Computed bulk modulus, band gap and volume per atom for crystals that contain sulfur

For 15 crystals that contain sulfur, the table reports the bulk modulus, band gap and volume per atom as calculated with r2SCAN+rVV10 in VASP 6.6.1. The mean atomic mass listed here derives from the formula and needs no calculation. Such calculations do not reveal whether each of these crystals can be made. A few of them exist only on paper.

```
crystal              mean atomic mass (u)  bulk modulus (GPa)  band gap (eV)  volume per atom (Å³)
WS2 (Pa-3)                           82.7              161.33          0.000                  17.0
Cd2SeS (P-4m2)                       84.0               58.24          1.188                  26.8
CdHgSeS (Pmm2)                      106.0               57.76          0.293                  27.1
MgCdSeS (Pmm2)                       61.9               57.27          2.139                  25.4
WS2 (CdI2 type)                      82.7               52.16          0.000                  18.1
PtS2 (P6_3mc)                        86.4               51.27          1.069                  19.3
PtS2 (CdI2 type)                     86.4               50.06          0.758                  18.7
SnS2 (Fd-3m)                         60.9               48.32          1.446                  23.1
TiS2 (P6_3mc)                        37.3               42.37          0.250                  19.6
HfSeS (R3m)                          96.5               40.66          0.531                  23.6
Hf3Se5S (P3m1)                      106.9               36.05          0.779                  24.7
PbS2 (P6_3mc)                        90.4               34.38          0.259                  24.2
ZrHfSn2Se4S4 (C2/m)                  79.3               33.41          0.000                  24.5
Ge2SeS (Pmc2_1)                      64.1               30.84          1.231                  22.3
HgS (P3_221)                        116.3               24.51          1.624                  24.0
```

In these crystals, the bulk modulus does not follow the mean atomic mass in any clear way. No crystal here exceeds WS2 (Pa-3) in bulk modulus (161.33 GPa), and none falls below HgS (24.51 GPa). Compare WS2 (Pa-3) and Cd2SeS. Their mean atomic masses almost agree, 82.7 u against 84.0 u, but their bulk moduli differ clearly, 161.33 GPa against 58.24 GPa.